# Data on films that contain oxygen: minimum direct gap and electron affinity

For each of 9 films that contain oxygen, the table gives the minimum direct gap and electron affinity as calculated with HSE06 in the unnamed plane-wave code.

| crystal | crystal structure | film | minimum direct gap (eV) | electron affinity (eV) |
|---|---|---|---|---|
| CdSnO3(11-20) | R3c | 11.1 Å | 2.23 | 5.237 |
| Sr2ScBiO6(11-20) | R-3 | 8.7 Å | 2.76 | 4.086 |
| SrNiO3(10-10) | P6_3mc | 18.5 Å | 3.33 | 2.307 |
| HfO2(101) | P4_2/nmc | 5.8 Å | 6.18 | 1.716 |
| Bi2SeO6(110) | Ccce | 8.0 Å | 4.03 | 3.466 |
| SnPb3O6(11-20) | R-3 | 5.9 Å | 2.59 | 3.305 |
| CuScO2(11-20) | R-3m | 6.4 Å | 3.65 | 1.529 |
| In2O3(11-20) | R-3c | 5.5 Å | 2.24 | 5.165 |
| LaTaO4(110) | Cmc2_1 | 7.6 Å | 5.37 | 1.273 |

Where the minimum direct gap is larger, the electron affinity is generally smaller. The tendency does not hold for Bi2SeO6(110) and SrNiO3(10-10). Here the crystal with the larger minimum direct gap, Bi2SeO6(110) (4.03 eV against 3.33 eV), has the larger electron affinity (3.466 eV against 2.307 eV). At 6.18 eV, the minimum direct gap of HfO2(101) is the largest in the table. The minimum direct gap of CdSnO3(11-20), at 2.23 eV, is the smallest.